For 11 crystals of space group R3, density and volume per atom were calculated with MACE 0.3.16 at the MACE-MPA-0 level, and the results are collected below. Mean atomic masses were taken from the formulas, not from the calculations.

```
crystal	density (g/cm³)	volume per atom (Å³)	mean atomic mass (u)
Al4Ga3InO12	5.37	9.6	31
Fe4Si3C	6.71	9.9	40
Li2NbOsO6	6.05	10.8	39
AlGa4In3O12	6.38	11.0	42
Mg2ZrGeO6	4.66	11.0	31
ZrMn2SnO6	5.40	12.8	42
Ru8Si7Ge	8.38	13.4	67
BaCo2AsPO8	4.67	13.4	38
WMo	14.47	16.0	140
Zr3GaMo3Sn	8.43	18.5	94
Rh3IrSb4Se4	8.85	20.4	109
```

Crystals with a higher mean atomic mass mostly have a larger volume per atom as well, though not in every case. Against this trend, AlGa4In3O12 has a higher mean atomic mass than BaCo2AsPO8 (42 u and 38 u), but its volume per atom of 11.0 Å³ is smaller than the 13.4 Å³ of BaCo2AsPO8. In the comparison of Fe4Si3C with Mg2ZrGeO6, we found a further exception. Here Fe4Si3C has the higher mean atomic mass (40 u versus 31 u for Mg2ZrGeO6), and still its volume per atom is smaller (9.9 Å³ versus 11.0 Å³). The largest volume per atom in the table belongs to Rh3IrSb4Se4, at 20.4 Å³, and the smallest to Al4Ga3InO12, at 9.6 Å³. Taking the 6 crystals that contain oxygen separately, their mean volume per atom is 11.4 Å³, and that of the others 15.6 Å³.